**Crystals that contain oxygen compared by maximum zone-centre phonon frequency without LO shift and Debye temperature**

Below are 13 crystals that contain oxygen with their maximum zone-centre phonon frequency without LO shift and Debye temperature, all computed at the SevenNet-l3i5 level using SevenNet.

\begin{tabular}{lrr}
\hline
crystal & max. phonon at Γ, no LO shift (cm⁻¹) & elastic Debye temperature (K) \\
\hline
In2TeO2 (I4/mmm) & 470 & 193.15 \\
La3AlO6 (Amm2) & 552 & 384.55 \\
SrCaZr2O6 (Imm2) & 767 & 532.50 \\
Sc3AlO6 (R32) & 680 & 692.72 \\
HfZnO3 (Cm) & 739 & 334.07 \\
SrCaNb2O6 (Imm2) & 608 & 452.98 \\
Zr2TiSiO8 (I-4m2) & 914 & 559.87 \\
HfTi2SiO8 (Pmmm) & 863 & 644.43 \\
MnGa2O4 (spinel) & 660 & 454.16 \\
Al2GaInO6 (P-3m1) & 694 & 613.69 \\
GdGa2InO6 (Cm) & 642 & 386.09 \\
ZrHfGe2O8 (I-4m2) & 856 & 531.29 \\
BaSrTiNbO6 (F-43m) & 673 & 522.95 \\
\hline
\end{tabular}

On the whole, entries whose maximum zone-centre phonon frequency without LO shift is higher also show a higher Debye temperature. Despite a maximum zone-centre phonon frequency without LO shift of 739 cm⁻¹, higher than the 660 cm⁻¹ of MnGa2O4, HfZnO3 has a Debye temperature of 334.07 K, which is lower than the 454.16 K of MnGa2O4. Not all of these crystals are necessarily possible to make, since some exist only on paper, and calculations of this kind cannot decide this.